A table of calculated minimum direct gap and mean nearest-neighbour distance for crystals that contain platinum

The table lists the minimum direct gap and mean nearest-neighbour distance of 6 crystals that contain platinum, calculated with PBEsol in VASP 6.6.1. Unlike the other columns, the mean atomic mass was derived from the formula rather than calculated.

```
crystal            minimum direct gap (eV)  mean nearest-neighbour distance (Å)  mean atomic mass (u)
Rb2PtH4 (I4/mmm)                       2.6                                 2.02                  52.9
Cs2PtSi2 (P-3m1)                       0.4                                 2.75                 103.4
Mg2Pt3O8 (P6_3mc)                      1.1                                 2.00                  58.6
Mg2Pt3O8 (R-3m)                        1.8                                 2.03                  58.6
K2PtBr6 (P4/mnc)                       1.4                                 2.68                  83.6
Hf4NiPt3Ge4 (R3m)                      1.3                                 2.58                 137.4
```

Across the table, the mean atomic mass and the mean nearest-neighbour distance mostly increased together. The tendency did not hold for Mg2Pt3O8 (P6_3mc) compared with Rb2PtH4: with a higher mean atomic mass (58.6 u against 52.9 u), Mg2Pt3O8 (P6_3mc) had a smaller mean nearest-neighbour distance, 2.00 Å against 2.02 Å. The largest mean nearest-neighbour distance in the table was found for Cs2PtSi2, at 2.75 Å, and the smallest for Mg2Pt3O8 (P6_3mc), at 2.00 Å.